Calculated volume per atom and formation energy of crystals that contain nickel

Listed here are 10 crystals that contain nickel with their volume per atom and formation energy, each obtained from an r2SCAN calculation in the unnamed code.

```json
[
  {"crystal": "Al2Ni5Pt", "structure": "I4/mmm", "volume per atom (Å³)": 11.71, "formation energy (eV/atom)": -0.491},
  {"crystal": "Ni4PtSi3", "structure": "R3", "volume per atom (Å³)": 11.77, "formation energy (eV/atom)": -0.413},
  {"crystal": "Ni3RuSiGe", "structure": "Pmn2_1", "volume per atom (Å³)": 11.80, "formation energy (eV/atom)": -0.375},
  {"crystal": "Al5Ni2Cu3", "structure": "P4/mmm", "volume per atom (Å³)": 12.43, "formation energy (eV/atom)": -0.398},
  {"crystal": "Al3NiCuRu", "structure": "P3m1", "volume per atom (Å³)": 12.67, "formation energy (eV/atom)": -0.553},
  {"crystal": "VNi3Si8", "structure": "Cmmm", "volume per atom (Å³)": 13.51, "formation energy (eV/atom)": -0.220},
  {"crystal": "NiPt3W", "structure": "Cm", "volume per atom (Å³)": 14.36, "formation energy (eV/atom)": -0.253},
  {"crystal": "Co2NiCuSn4", "structure": "C2/m", "volume per atom (Å³)": 17.19, "formation energy (eV/atom)": 0.020},
  {"crystal": "InNi4Sn2Sb", "structure": "I4/mmm", "volume per atom (Å³)": 17.71, "formation energy (eV/atom)": 0.157},
  {"crystal": "InNiAuSn", "structure": "P3m1", "volume per atom (Å³)": 19.54, "formation energy (eV/atom)": -0.212}
]
```

With some exceptions, the crystals whose volume per atom is larger also show a higher formation energy. Against this trend, Al3NiCuRu has a larger volume per atom than Ni4PtSi3 (12.67 Å³ and 11.77 Å³), but its formation energy of −0.553 eV/atom is lower than the −0.413 eV/atom of Ni4PtSi3. The 3 crystals that contain tin have a mean volume per atom of 18.15 Å³, and the others one of 12.61 Å³. Among these crystals, InNiAuSn has the largest volume per atom (19.54 Å³) and Al2Ni5Pt the smallest (11.71 Å³).